## Calculated longitudinal speed of sound and elastic constant C44 of crystals that contain nitrogen

For 12 crystals that contain nitrogen, the longitudinal speed of sound and elastic constant C44 were calculated with PET-OMAD-S, using UPET, and are collected in the following table.

| crystal | longitudinal speed of sound (km/s) | C44 (GPa) |
|---|---|---|
| KN3 (R-3m) | 3.6 | 1.30 |
| Ga4SbP2N (P-4m2) | 5.2 | 49.77 |
| MgSnN2 (P3m1) | 6.3 | 49.82 |
| Pb2HN (R-3m) | 3.3 | 51.38 |
| Ga3In2N5 (R3m) | 6.2 | 58.27 |
| Y2ScInN4 (R3m) | 7.0 | 86.76 |
| ZrN (NiAs type) | 7.3 | 88.30 |
| Zr2TiN3 (I4/mmm) | 7.9 | 106.18 |
| Sc4AlN5 (R-3m) | 9.8 | 144.79 |
| YSc2N3 (P-3m1) | 8.7 | 148.35 |
| Ti2VC2N (P-3m1) | 9.7 | 208.26 |
| W3Mo5N8 (P-3m1) | 7.2 | 221.89 |

The elastic constant C44 and the longitudinal speed of sound broadly rise together: the crystals with a higher elastic constant C44 mostly have a higher longitudinal speed of sound. An exception is seen with W3Mo5N8 and Sc4AlN5: W3Mo5N8 has the higher elastic constant C44 (221.89 GPa against 144.79 GPa), yet its longitudinal speed of sound (7.2 km/s) is lower than that of Sc4AlN5 (9.8 km/s). The 3 crystals that contain scandium have a mean longitudinal speed of sound of 8.5 km/s, and the others one of 6.3 km/s.